Minimum direct gaps of crystals that contain oxygen

Below are the minimum direct gaps of 11 crystals that contain oxygen. The calculations used optB88-vdW as implemented in VASP. The crystal structures were relaxed with r2SCAN before these calculations. Unlike the other columns, the mean atomic mass is fixed by the formula alone.

| crystal | structure | mean atomic mass (u) | minimum direct gap (eV) |
|---|---|---|---|
| Ba2LuTaO6 | P4/mmm | 72.7 | 0.29 |
| V2MoO8 | Cmm2 | 29.6 | 1.41 |
| Ba2HfTiO6 | P4/mmm | 59.7 | 1.96 |
| Ta3NbO10 | Cm | 56.8 | 1.98 |
| Ca2HfTiO6 | P4/mmm | 40.3 | 2.03 |
| Sr2HfTiO6 | P4/mmm | 49.8 | 2.13 |
| BaSrZr2O6 | P4/mmm | 50.3 | 3.59 |
| LaTaO4 | P2/c | 64.0 | 4.20 |
| HfGeO4 | I4_1/a | 52.5 | 4.50 |
| ZrHf3O8 | Amm2 | 62.9 | 4.53 |
| K2SeOF4 | Cmcm | 31.1 | 5.22 |

Sorting the rows by minimum direct gap leaves the mean atomic mass without any recognisable pattern. The minimum direct gap neither rises nor falls all the way along the series Ca2HfTiO6 2.03 eV, Sr2HfTiO6 2.13 eV, Ba2HfTiO6 1.96 eV.